**Table of density of states near the Fermi level, mean nearest-neighbour distance and work function: films with (11-20) faces**

Here we compare 15 films with (11-20) faces by their density of states near the Fermi level, mean nearest-neighbour distance and work function. The values are not measured but calculated, with PBEsol in Quantum ESPRESSO.

| crystal | crystal structure | film | DOS within 0.2 eV of the Fermi level (states/eV per atom) | mean nearest-neighbour distance (Å) | work function (eV) |
|---|---|---|---|---|---|
| ZrNbCN(11-20) | R3m | 6.4 Å | 0.4 | 2.1052 | 3.50 |
| SrAl2(11-20) | P6/mmm | 6.9 Å | 0.9 | 2.8755 | 3.56 |
| NbVC(11-20) | P3m1 | 4.5 Å | 0.9 | 2.0051 | 3.58 |
| Li2Pt(11-20) | P6/mmm | 12.5 Å | 0.3 | 2.4533 | 3.59 |
| HfSe(11-20) | – | 9 Å, Se at the surface | 0.6 | 2.6529 | 3.61 |
| ScNbC2(11-20) | R-3m | 7.9 Å | 0.4 | 2.1536 | 3.84 |
| Nb2CN(11-20) | R-3m | 4.7 Å | 0.6 | 2.1356 | 4.03 |
| TiMoN2(11-20) | P-6m2 | 7.2 Å | 0.8 | 2.0246 | 4.09 |
| Al2Co(11-20) | CdI2 type | 4.1 Å | 0.9 | 2.3660 | 4.23 |
| MnNiTe2(11-20) | R-3m | 5.7 Å | 0.5 | 2.5850 | 4.26 |
| MoC(11-20) | WC type | 8.7 Å | 0.5 | 2.1129 | 4.34 |
| PdTeSe(11-20) | P3m1 | 9.8 Å | 0.3 | 2.5102 | 4.64 |
| NiMoP2(11-20) | P6_3/mmc | 8.3 Å | 0.6 | 2.2586 | 4.76 |
| IrRu(11-20) | R-3m | 9.4 Å | 1.2 | 2.6004 | 4.86 |
| PtTeS(11-20) | P3m1 | 9.6 Å | 0.4 | 2.4333 | 5.06 |

Knowing the mean nearest-neighbour distance of a crystal in this table tells us little about its work function. With a mean nearest-neighbour distance of 2.4533 Å, Li2Pt(11-20) is very close to PtTeS(11-20), at 2.4333 Å. The work function is another matter: 3.59 eV for Li2Pt(11-20), 5.06 eV for PtTeS(11-20). The mean nearest-neighbour distance ranges from 2.0051 Å for NbVC(11-20) to 2.8755 Å for SrAl2(11-20).